**Calculated mean nearest-neighbour distance and formation energy of crystals that contain calcium**

For 10 crystals that contain calcium, the mean nearest-neighbour distance and formation energy were calculated with VASP 6.6.1 at the r2SCAN-L level and are given in the table. The column of mean atomic mass is derived from the formula of each crystal rather than calculated.

```
crystal   structure  mean atomic mass (u)  mean nearest-neighbour distance (Å)  formation energy (eV/atom)
CaMg3         Fm-3m                 28.25                                 3.19                      -0.052
CaAuSb       P6_3mc                119.60                                 2.89                      -0.843
CaCu2Sn2       Cmcm                 80.92                                 2.75                      -0.274
CaCu2Sn2     P4/nmm                 80.92                                 2.74                      -0.278
Ca2MgSe3         Cc                 56.90                                 2.65                      -1.724
CaZnO2        P-4m2                 34.36                                 2.08                      -2.219
CaCuO2       P4/mmm                 33.91                                 2.07                      -1.966
CaZrF6        Fm-3m                 30.66                                 2.05                      -3.946
CaNiO2       P4/mmm                 32.69                                 2.03                      -2.050
CaHfF6        Fm-3m                 41.57                                 2.03                      -4.011
```

The formation energy and the mean nearest-neighbour distance tend to increase together: crystals with a higher formation energy mostly have a larger mean nearest-neighbour distance. CaNiO2 has a higher formation energy than CaZrF6 (-2.050 eV/atom against -3.946 eV/atom), but its mean nearest-neighbour distance is smaller (2.03 Å against 2.05 Å). The highest formation energy in the table is that of CaMg3, -0.052 eV/atom, and the lowest is that of CaHfF6, -4.011 eV/atom. The mean formation energy is -0.839 eV/atom for the 3 crystals that contain copper and -2.121 eV/atom for all other crystals in the table.